# Density of states near the Fermi level and work function for a set of sheets that contain sulfur

So far, 7 sheets that contain sulfur have been calculated with r2SCAN in the unnamed plane-wave code, and their density of states near the Fermi level and work function are listed in the table. The crystal structures used here had been relaxed beforehand with PBE+D3(BJ).

| crystal | form | DOS within 0.2 eV of the Fermi level (states/eV per atom) | work function (eV) |
|---|---|---|---|
| ReMoS4 | single layer | 0.48 | 4.63 |
| VS2 | single layer | 0.75 | 5.56 |
| NbS2 | 3 layers | 0.55 | 5.48 |
| VSnS4 | 2 layers | 0.26 | 6.26 |
| VMoS4 | 3 layers | 0.49 | 6.13 |
| NbMoS4 | 3 layers | 0.45 | 6.25 |
| HfVS4 | single layer | 0.28 | 6.13 |

With some exceptions, the crystals whose density of states near the Fermi level is higher show a smaller work function. Against this trend, VS2 has a higher density of states near the Fermi level than ReMoS4 (0.75 states/eV per atom and 0.48 states/eV per atom), but its work function of 5.56 eV is larger than the 4.63 eV of ReMoS4. For the rest of the table the mean work function is 5.45 eV, whereas the 4 crystals that contain vanadium average 6.02 eV.